Calculated minimum direct gap and effective hole mass for crystals with the zinc-blende structure

I used FLEUR MaX-R8.1 with PBE to calculate the minimum direct gap and effective hole mass of the 6 crystals with the zinc-blende structure in this table. The structures were relaxed beforehand with PBEsol, not with the method used here. The mean atomic mass column comes straight from the formula, not from the calculations.

\begin{tabular}{lrrr}
\hline
crystal & minimum direct gap (eV) & mean atomic mass (u) & hole mass (mₑ) \\
\hline
ZnTe & 1.34 & 96 & 0.193 \\
ZnSe & 1.37 & 72 & 0.234 \\
ZnO & 0.71 & 41 & 0.371 \\
ZnS & 2.24 & 49 & 0.373 \\
SiC & 4.55 & 20 & 0.500 \\
BN & 8.86 & 12 & 0.511 \\
\hline
\end{tabular}

Sorting by effective hole mass roughly sorts by minimum direct gap too, since larger effective hole masses tend to come with larger minimum direct gaps. An exception is ZnO: its effective hole mass is larger than that of ZnTe (0.371 mₑ against 0.193 mₑ), yet its minimum direct gap is smaller (0.71 eV against 1.34 eV). BN has the largest minimum direct gap in the table, 8.86 eV, and ZnO has the smallest minimum direct gap, 0.71 eV. The minimum direct gap shows no steady trend down the group: ZnO 0.71 eV, ZnS 2.24 eV, ZnSe 1.37 eV, ZnTe 1.34 eV.